Crystals of space group I4/mmm that contain oxygen: calculated band gap and lattice parameter a

Calculations with SCAN in VASP 6.6.1 yielded the band gap and lattice parameter a of 16 crystals of space group I4/mmm that contain oxygen, which are listed below.

| crystal | band gap (eV) | a (Å) |
|---|---|---|
| Ba2SnO4 | 3.37 | 4.1548 |
| Ba4Sb2O | 0.93 | 5.2680 |
| Sr2HfO4 | 4.24 | 4.0645 |
| Ta2PbBi2O9 | 2.07 | 3.8998 |
| Ba2ZrO4 | 3.64 | 4.1977 |
| Sr3Hf2O7 | 4.23 | 4.0808 |
| Ba2TiO4 | 2.17 | 4.0164 |
| Sr4Sb2O | 1.29 | 4.9826 |
| Sb2SeO2 | 0.25 | 3.7694 |
| La2PtO4 | 0.00 | 4.0452 |
| Ba2HfO4 | 3.78 | 4.1488 |
| La2PdO4 | 0.00 | 4.0538 |
| Ca2GeO4 | 3.79 | 3.7391 |
| BaTa2Bi2O9 | 2.45 | 3.9276 |
| Ta2O5 | 2.05 | 5.2368 |
| CsO2 | 0.00 | 4.3512 |

- Within this set, the band gap does not vary in any consistent way with the lattice parameter a.
- For Ba2TiO4 and La2PdO4, the lattice parameter a is almost equal (4.0164 Å and 4.0538 Å), but the band gap is 2.17 eV and 0.00 eV, respectively.
- Down the group, the lattice parameter a does not change monotonically: Ba2TiO4 4.0164 Å, Ba2ZrO4 4.1977 Å, Ba2HfO4 4.1488 Å.